Calculated elastic constant C12 and elastic constant C13 for crystals of space group R3

The table lists elastic constant C12 and elastic constant C13 for 10 crystals of space group R3, calculated with MACE-MPA-0 in MACE.

| crystal | C12 (GPa) | C13 (GPa) |
|---|---|---|
| CdCuSn2O6 | 140 | 80.3 |
| InCuGe2O6 | 129 | 71.9 |
| TaCr3Si4 | 120 | 130.0 |
| InCuGeSnO6 | 132 | 74.0 |
| MgZn5O6 | 109 | 92.3 |
| FeCo3Si4 | 149 | 147.7 |
| Cu4SiGeSn2O12 | 165 | 130.2 |
| Na2ZrMoO6 | 62 | 63.6 |
| LiCuIr2O6 | 168 | 152.2 |
| Na3TaH6O7 | 21 | 20.4 |

Of the crystals listed, LiCuIr2O6 has the highest elastic constant C12 (168 GPa) and Na3TaH6O7 the lowest elastic constant C12 (21 GPa). In most cases, the elastic constant C12 increases as the elastic constant C13 does. An exception: the elastic constant C13 of TaCr3Si4 is higher than that of CdCuSn2O6 (130.0 GPa against 80.3 GPa), whereas its elastic constant C12 is lower (120 GPa against 140 GPa). A further deviation concerns MgZn5O6 and InCuGe2O6. Although MgZn5O6 has the higher elastic constant C13 (92.3 GPa, compared with 71.9 GPa for InCuGe2O6), its elastic constant C12 is lower, at 109 GPa compared with 129 GPa for InCuGe2O6. Of the crystals listed, 5 contain copper. Their mean elastic constant C12 is 147 GPa, compared with 92 GPa for the others.